Calculated values of the maximum zone-centre phonon frequency without LO shift, c-axis lattice thermal conductivity at 300 K and density are reported for 6 crystals that contain selenium. The unnamed code was used throughout, with r2SCAN as the method.

| crystal | structure | max. phonon at Γ, no LO shift (cm⁻¹) | c-axis lattice thermal conductivity at 300 K (W/(m K)) | density (g/cm³) |
|---|---|---|---|---|
| Cd3HgSe4 | P3m1 | 192.3 | 1 | 6.1 |
| Cu2AgSbSe4 | I-42m | 216.3 | 1 | 5.8 |
| GaCuSe2 | I-42d | 245.1 | 9 | 5.5 |
| ZnCd3Se4 | P3m1 | 220.8 | 5 | 5.5 |
| Zn3Cd3Se2S4 | P3m1 | 332.4 | 6 | 4.8 |
| Zn3Be2SeS4 | I-4m2 | 593.4 | 15 | 3.9 |

The lowest density is obtained for Zn3Be2SeS4, with 3.9 g/cm³, and the highest for Cd3HgSe4, with 6.1 g/cm³. A tendency for the maximum zone-centre phonon frequency without LO shift to be lower in crystals whose density is higher can be seen in the table. The 3 crystals that contain zinc have a mean density of 4.7 g/cm³, compared with 5.8 g/cm³ for the others.